Table of net spin moments per atom for crystals that contain thallium

Calculated with LDA in GPAW 26.7.0: net spin moments per atom for 6 crystals that contain thallium. Geometries come from an earlier relaxation with PBE. The mean atomic mass column comes from the formula, not from the calculations.

```
crystal             mean atomic mass (u)  net moment per atom (μB)
TlFe3Te3 (P6_3/m)                    108                     0.867
Cs2TlFeF6 (Fm-3m)                     64                     0.499
Cs2MnTlF6 (Fm-3m)                     64                     0.400
Cs2VTlF6 (Fm-3m)                      64                     0.200
Cs2TlNiF6 (Fm-3m)                     64                     0.101
CsTiTlAgF6 (F-43m)                    61                     0.078
```

Net spin moment per atom tends to be larger where mean atomic mass is higher. The net spin moment per atom of TlFe3Te3, 0.867 μB, is the largest in the table. That of CsTiTlAgF6, 0.078 μB, is the smallest.